Crystals that contain sulfur: band gaps

None of the values in this table are measured. The band gaps of these 10 crystals that contain sulfur come from rSCAN calculations carried out in VASP. The structures used here had already been relaxed with another method, PBE+D3(BJ). One column is not a result of the calculations at all: the mean atomic mass is given by the formula.

```
crystal             mean atomic mass (u)  band gap (eV)
WMoSe2S2 (P-6m2)                   83.64          0.628
Re2TeSe2S (P3m1)                  115.00          0.000
NbMo3Te3Se2S3 (Pm)                 84.81          0.000
MoSeS (P-3m1)                      68.99          0.664
Mo2Se3S (P3m1)                     76.81          0.767
Ga4Se3S (P3m1)                     68.48          1.299
WMo3S8 (Imm2)                      60.68          0.885
ReWSe3S (P3m1)                    106.50          0.000
WS2 (R3m)                          82.65          1.012
Bi4Te4SeS (C2/m)                  145.74          0.292
```

As a rule, the crystals with a higher mean atomic mass have a smaller band gap, though the rule is not strict. WS2 and MoSeS run against this: WS2 has the higher mean atomic mass (82.65 u against 68.99 u), yet its band gap is larger (1.012 eV against 0.664 eV). Bi4Te4SeS and NbMo3Te3Se2S3 likewise do not follow the tendency. With 145.74 u, Bi4Te4SeS has the higher mean atomic mass (compared with 84.81 u for NbMo3Te3Se2S3), but the band gap of Bi4Te4SeS is larger, 0.292 eV as opposed to 0.000 eV.